## Summary of maximum gap near the Fermi level and change in volume per atom across point defects in crystals that contain sulfur

This table holds maximum gap near the Fermi level and change in volume per atom of 12 point defects in crystals that contain sulfur, each computed with r2SCAN+rVV10 using the unnamed code.

| crystal | crystal structure | defect | max. gap near the Fermi level (eV) | change in volume (%) |
|---|---|---|---|---|
| PtS2 | CdI2 type | 2.78% Sb | 0.28 | -1.2 |
| Ge4SnTe4S | R3m | 8.33% Br | 0.52 | -0.4 |
| Sb2S3 | Pnma | Mo-doped, cell of 40 atoms | 0.77 | -0.9 |
| CdAg2SiS4 | Pmn2_1 | Ge-doped, cell of 32 atoms | 1.39 | 0.8 |
| ZnS | R3m | Ag-doped, cell of 30 atoms | 2.41 | 0.9 |
| CrCuS2 | R3m | Mn-doped, cell of 28 atoms | 0.52 | 0.5 |
| PbS | rock salt | 3.7% Ir | 0.51 | -1.7 |
| GeS | P2_1/m | 12.5% Pb | 0.71 | 3.5 |
| Cu2ZnSnS4 | I-4 | P-doped, cell of 32 atoms | 0.24 | 1.1 |
| AlAgS2 | P3m1 | 25% Se | 1.72 | 4.0 |
| ZnCu2GeS4 | I-42m | Ga-doped, cell of 40 atoms | 0.88 | 0.0 |
| WS2 | P6_3/mmc | 25% Br, +2.4% biaxial strain in the (0001) plane | 0.29 | 4.1 |

The maximum gap near the Fermi level and the change in volume per atom show no clear relation in this table. WS2 with 25% Br has the largest change in volume per atom (4.1 %), PbS with 3.7% Ir the smallest (-1.7 %).